Below are 9 films that contain nickel, each with its mean nearest-neighbour distance and surface energy as calculated with PET-OMat-S in UPET.

| crystal | crystal structure | film | mean nearest-neighbour distance (Å) | surface energy (J/m²) |
|---|---|---|---|---|
| Al5Ni2IrRu2(110) | P4mm | 8.4 Å | 2.512 | 1.88 |
| Ni2Pd(11-20) | P-3m1 | 6.5 Å | 2.441 | 1.86 |
| Ni3Sn2(001) | Pnma | 12.3 Å | 2.534 | 1.18 |
| Fe2Ni3(001) | Immm | 12.7 Å | 2.462 | 2.45 |
| NiPdSi2(010) | Pmmn | 6.6 Å | 2.364 | 1.24 |
| FeNi(10-10) | R-3m | 3.6 Å | 2.413 | 2.33 |
| Mn2CoNi(110) | P4/mmm | 4.0 Å | 2.441 | 2.14 |
| FeNi3(100) | Pmmn | 4.1 Å | 2.429 | 2.03 |
| FeCoNi(11-20) | P3m1 | 6.0 Å | 2.387 | 2.21 |

The surface energy ranges from 1.18 J/m² for Ni3Sn2(001) up to 2.45 J/m² for Fe2Ni3(001). Sorting by surface energy does not bring the mean nearest-neighbour distance into any clear order. Averaged over the 4 crystals that contain iron, the surface energy is 2.25 J/m². Over the remaining ones it is 1.66 J/m².